## Table of Poisson's ratio, effective hole mass, static permittivity and electronic permittivity for crystals of space group R-3m

With PBEsol in VASP 6.6.1, we calculate the Poisson's ratio, effective hole mass, static permittivity and electronic permittivity of 8 crystals of space group R-3m and list them below.

```
crystal   Poisson's ratio  hole mass (mₑ)  static relative permittivity  electronic relative permittivity
LuAgS2              0.400             0.3                         25.39                             8.418
LaAgO2              0.388             1.3                         11.78                             4.923
YGaN2               0.387             0.7                         50.77                             9.053
Li9P2N              0.282             0.9                         10.84                             5.705
CsLaSe2             0.268             0.6                         12.93                             5.458
Sn2SO3              0.254             1.6                          9.17                             4.652
RbScSe2             0.246             0.4                         15.24                             6.738
AlGa3H12            0.154             0.4                         17.41                             5.820
```

We find the highest electronic permittivity for YGaN2, at 9.053, and the lowest electronic permittivity for Sn2SO3, at 4.652. Where the electronic permittivity is higher, the static permittivity tends to be higher too. Li9P2N and LaAgO2 break the tendency. The electronic permittivity is higher for Li9P2N (5.705, against 4.923), while the static permittivity is lower for Li9P2N (10.84, against 11.78).